Table of maximum zone-centre phonon frequencies without LO shift for crystals of two elements

The maximum zone-centre phonon frequencies without LO shift in this table belong to 11 crystals of two elements and result from calculations with PBE in SIESTA. Unlike the other columns, the mean atomic mass comes from the chemical formula, not from a calculation.

| crystal | structure | mean atomic mass (u) | max. phonon at Γ, no LO shift (cm⁻¹) |
|---|---|---|---|
| ReW | CsCl type | 185 | 90 |
| Na3Sb | P6_3/mmc | 48 | 208 |
| VPt2 | Immm | 147 | 215 |
| TiZn | CsCl type | 57 | 238 |
| RuSn2 | rutile | 113 | 242 |
| CuIr | P4/mmm | 128 | 249 |
| NiS | NiAs type | 45 | 291 |
| CuO | rock salt | 40 | 365 |
| SrSi2 | P4_132 | 48 | 402 |
| SiGe | I-4m2 | 50 | 461 |
| Si7Ge | P-43m | 34 | 499 |

The maximum zone-centre phonon frequency without LO shift is highest for Si7Ge, at 499 cm⁻¹, and lowest for ReW, at 90 cm⁻¹. As the mean atomic mass rises, the maximum zone-centre phonon frequency without LO shift tends to fall. The tendency breaks for CuIr and Na3Sb. With 128 u against 48 u, the mean atomic mass of CuIr is higher, yet its maximum zone-centre phonon frequency without LO shift (249 cm⁻¹) is higher than that of Na3Sb (208 cm⁻¹). SiGe likewise departs from the pattern when you set it beside NiS. Its mean atomic mass is higher (50 u versus 45 u), but its maximum zone-centre phonon frequency without LO shift is higher, with 461 cm⁻¹ against 291 cm⁻¹. The 3 crystals that contain silicon have a mean maximum zone-centre phonon frequency without LO shift of 454 cm⁻¹. The others average 237 cm⁻¹.